## Calculated density and mean nearest-neighbour distance of crystals of three elements

The table lists the density and mean nearest-neighbour distance of 9 crystals of three elements, calculated with SevenNet-0 in SevenNet. The mean atomic masses listed are formula-based values, not calculation results.

```
crystal,structure,density (g/cm³),mean nearest-neighbour distance (Å),mean atomic mass (u)
LaAl3Hg,I4mm,6.3,2.788,84.09
NaAuCl2,P4/mmm,5.5,2.648,72.72
CrCoAs,P-62m,7.9,2.384,61.95
KAgO,half-Heusler,4.6,2.664,54.32
TiMoSi2,P2_1/m,5.8,2.518,50.00
AlAgS2,I-42d,3.8,2.357,49.74
Mg2AsCl,R-3m,3.0,2.733,39.75
CaZn3F8,Pm-3m,4.6,2.227,32.35
LiCrO2,C2/m,4.1,2.066,22.73
```

- Among the listed crystals, density is highest for CrCoAs (7.9 g/cm³) and lowest for Mg2AsCl (3.0 g/cm³).
- In most cases the density is higher where the mean atomic mass is higher.
- AlAgS2 deviates from this trend: its mean atomic mass (49.74 u) exceeds that of CaZn3F8 (32.35 u), yet its density (3.8 g/cm³) is lower than that of CaZn3F8 (4.6 g/cm³).
- Despite heavier atoms, AlAgS2 falls below CaZn3F8 in density. This follows from the larger volume per atom, 21.78 Å³ against 11.57 Å³, as density is the ratio of mean atomic mass to volume per atom.
- TiMoSi2 and AlAgS2 have nearly equal mean atomic mass (50.00 u and 49.74 u) but clearly different density (5.8 g/cm³ and 3.8 g/cm³).